Below are band gap and effective hole mass for 6 crystals with the rock-salt structure. The values were computed with WC, using FLEUR MaX-R8.1. All crystal structures come from a prior relaxation with PBE. Mean atomic mass: from the formula, not from the calculations.

```
crystal  band gap (eV)  mean atomic mass (u)  hole mass (mₑ)
AgI               0.60                   117           0.418
CaS               2.26                    36           0.487
AgBr              0.49                    94           0.564
AgCl              0.72                    72           0.712
ZnO               0.70                    41           0.732
MgO               4.42                    20           0.838
```

Crystals with a higher mean atomic mass mostly have a smaller effective hole mass. One exception: AgCl, with mean atomic mass 72 u, has an effective hole mass of 0.712 mₑ, while CaS, with mean atomic mass 36 u, has 0.487 mₑ. So AgCl has the higher mean atomic mass but its effective hole mass is larger.